I ran PBEsol calculations in VASP 6.6.1 for 12 crystals of space group I4mm, and the table gives the resulting density, mean nearest-neighbour distance and formation energy. The mean atomic mass did not need a calculation and simply followed from the chemical formula.

| crystal | density (g/cm³) | mean nearest-neighbour distance (Å) | mean atomic mass (u) | formation energy (eV/atom) |
|---|---|---|---|---|
| InCu2Au2Sb | 11.819 | 2.67 | 126 | −0.09 |
| ZrHfIn6 | 9.209 | 3.03 | 120 | −0.22 |
| BaCuPbO4 | 8.155 | 2.11 | 67 | −1.32 |
| SrCuPbO4 | 7.893 | 2.06 | 60 | −1.39 |
| BaIn2CoAg | 7.516 | 2.76 | 107 | −0.07 |
| CaCuPbO4 | 7.372 | 2.02 | 54 | −1.38 |
| ZrTiNbN3 | 7.142 | 2.13 | 46 | −1.68 |
| SrTi2PbO6 | 6.680 | 2.04 | 49 | −2.85 |
| CdCu2GeO4 | 6.536 | 2.01 | 47 | −0.76 |
| Co2Ni2RuSi10 | 5.218 | 2.31 | 41 | −0.50 |
| YAlInP3 | 4.548 | 2.58 | 54 | −0.56 |
| Na4Zn4SiSe2C | 3.951 | 2.49 | 46 | −0.18 |

There was a general tendency for a higher formation energy to go with a larger mean nearest-neighbour distance. CdCu2GeO4 and ZrTiNbN3 did not fit this. The formation energy of CdCu2GeO4 was higher (−0.76 eV/atom against −1.68 eV/atom), but its mean nearest-neighbour distance was smaller, 2.01 Å against 2.13 Å.